Calculated volume per atom, minimum direct gap and minimum optical phonon frequency of crystals of space group Cmcm that contain oxygen

For 6 crystals of space group Cmcm that contain oxygen, the volume per atom, minimum direct gap and minimum optical phonon frequency given here were calculated with r2SCAN, using the unnamed plane-wave code. The column for mean atomic mass needs no calculation, since it follows from the chemical formula.

| crystal | mean atomic mass (u) | volume per atom (Å³) | minimum direct gap (eV) | min. optical phonon at Γ (cm⁻¹) |
|---|---|---|---|---|
| CdSeO4 | 43 | 14.322 | 2.995 | 56 |
| Hf3N2O3 | 76 | 13.949 | 3.878 | 88 |
| Na2MoO4 | 29 | 14.850 | 4.895 | 34 |
| Na2WO4 | 42 | 14.984 | 5.317 | 30 |
| LiH2ClO | 12 | 11.063 | 6.166 | 95 |
| CaSO4 | 23 | 12.697 | 7.421 | 61 |

Of all entries, Na2WO4 has the lowest minimum optical phonon frequency at 30 cm⁻¹, and LiH2ClO the highest at 95 cm⁻¹. In general, the minimum optical phonon frequency tends to be lower where the volume per atom is larger, though not in every case. Hf3N2O3 goes against this trend. Its volume per atom is larger than that of CaSO4, 13.949 Å³ against 12.697 Å³. Yet its minimum optical phonon frequency is higher, 88 cm⁻¹ against 61 cm⁻¹.